## Table of computed Poisson's ratio, Debye temperature and Young's modulus for crystals of space group P3m1 that contain selenium

This table gives calculated values of the Poisson's ratio, Debye temperature and Young's modulus for 8 crystals of space group P3m1 that contain selenium. The calculations used Stillinger-Weber and were carried out in LAMMPS.

```
crystal	Poisson's ratio	elastic Debye temperature (K)	Young's modulus (GPa)
Zn3Cd5SeS7	0.2747	330	98
Cd5Hg3SeS7	0.2757	264	84
Cd3HgSe2S2	0.2711	256	81
Cd3TeSeS	0.2678	241	70
Cd2TeSe	0.2811	216	62
Cd3HgTe2Se2	0.2963	197	58
Hg4TeSe3	0.3433	155	45
Hg3TeSe2	0.3442	153	44
```

The Young's modulus and the Poisson's ratio vary largely in opposite directions: a higher Young's modulus usually coincides with a lower Poisson's ratio. A counterexample is provided by Zn3Cd5SeS7 and Cd3TeSeS. With a Young's modulus of 98 GPa, Zn3Cd5SeS7 exceeds the 70 GPa of Cd3TeSeS in this respect, yet its Poisson's ratio is higher: 0.2747, as opposed to 0.2678 for Cd3TeSeS. The values of the Poisson's ratio span the interval between 0.2678, found for Cd3TeSeS, and 0.3442, found for Hg3TeSe2.